14 arsenic vacancies. Columns: defect formation energy and maximum gap near the Fermi level. Values calculated with PBEsol, run in VASP.

```
crystal	crystal structure	defect	defect formation energy (eV)	max. gap near the Fermi level (eV)
ScAsO4	I4_1/amd	As vacancy, cell of 35 atoms	7.83	1.396
NaAs3H2O9	P-1	As vacancy (site 1 of 3), cell of 29 atoms	8.05	1.232
Al2AsP	R3m	As vacancy, +1.2% biaxial strain in the (0001) plane, cell of 51 atoms	3.98	1.096
Al2In2AsP3	Cm	As vacancy, +0.5% biaxial strain in the (001) plane, cell of 31 atoms	3.29	0.993
As2Se3	–	As vacancy, sheet, cell of 29 atoms	1.28	0.889
B3SbAsP	P3m1	As vacancy, cell of 23 atoms	4.01	0.581
AlAs	Cmc2_1	As vacancy, −1% biaxial strain in the (10-10) plane, cell of 31 atoms	2.95	0.536
Al2Ga2AsP3	Amm2	As vacancy, cell of 31 atoms	3.28	0.520
GaAl3As4	Amm2	As vacancy (next to 4 Al), cell of 31 atoms	3.88	0.515
Al5GaAs6	P3m1	As vacancy (site 6 of 6), cell of 35 atoms	3.73	0.505
In3AsP2	Imm2	As vacancy, cell of 29 atoms	2.53	0.467
GaIn3As2P2	Pm	As vacancy (next to 1 Ga and 3 In), cell of 31 atoms	1.79	0.459
GaInAs2	R3m	As vacancy (next to 1 Ga and 3 In), cell of 27 atoms	1.83	0.420
AlGa5As3P3	Pmm2	As vacancy (site 3 of 3), cell of 23 atoms	2.83	0.246
```

Range of maximum gap near the Fermi level: from 0.246 eV for the As vacancy in AlGa5As3P3 to 1.396 eV for the As vacancy in ScAsO4. Where the defect formation energy is higher, the maximum gap near the Fermi level is mostly larger too. The As vacancy in Al5GaAs6 and the As vacancy in As2Se3 go against the trend. Defect formation energy: 3.73 eV and 1.28 eV. Maximum gap near the Fermi level: 0.505 eV and 0.889 eV, so the maximum gap near the Fermi level of the As vacancy in Al5GaAs6 is smaller. The As vacancy in Al2AsP and the As vacancy in B3SbAsP match closely in defect formation energy (3.98 eV vs 4.01 eV) while differing in maximum gap near the Fermi level (1.096 eV vs 0.581 eV).

The defects are neutral. Their energies refer to atoms exchanged with the pure elements.